Calculations with PBE in VASP were carried out for 18 crystals that contain lithium, and the resulting band gap and volume per atom are collected below. The column of mean atomic mass is derived from the chemical formula alone.

```
crystal,structure,mean atomic mass (u),band gap (eV),volume per atom (Å³)
LiTlSnAs2,P-4m2,96.0,0.0,30.025
CaLi2,P6_3/mmc,18.0,0.0,27.715
LiCuBrCl,R3m,46.5,1.4,22.438
LiIn3Pt2,R3m,123.6,0.0,21.793
Li2SnPb,P4/mmm,84.9,0.0,21.602
Li2InPb,Pmmm,84.0,0.0,21.313
Li2GaAu,F-43m,70.1,0.0,15.139
LiAuO2,C2/c,59.0,1.2,13.588
Li2CdGeO4,C222_1,32.9,2.5,12.874
LiCu2,CdI2 type,44.7,0.0,12.452
Na3LiF4,Pm-3m,19.0,6.4,12.020
LiNbMnO4,P4_322,31.3,1.2,11.761
LiScO2,P-6m2,21.0,3.0,11.622
CaLi2GeO4,I-42m,23.8,4.0,11.373
LiCNO,R3m,12.2,4.8,11.294
Li2MgSiO4,P-3m1,16.3,0.0,11.128
Li3FeF6,R-3,19.1,1.3,10.895
Li4MnCuO4,P2/m,21.0,0.0,9.845
```

The largest volume per atom in the table is found for LiTlSnAs2 (30.025 Å³), the smallest for Li4MnCuO4 (9.845 Å³). The mean atomic mass and the volume per atom tend to rise together, with a higher mean atomic mass usually accompanied by a larger volume per atom. One departure from this is found for LiCu2 compared with CaLi2. The mean atomic mass is higher for LiCu2 (44.7 u against 18.0 u), but the volume per atom is smaller (12.452 Å³ against 27.715 Å³). The 8 crystals that contain oxygen have a mean volume per atom of 11.686 Å³, the others one of 19.539 Å³. These results do not show that every crystal listed can be made. Some of them exist only on paper.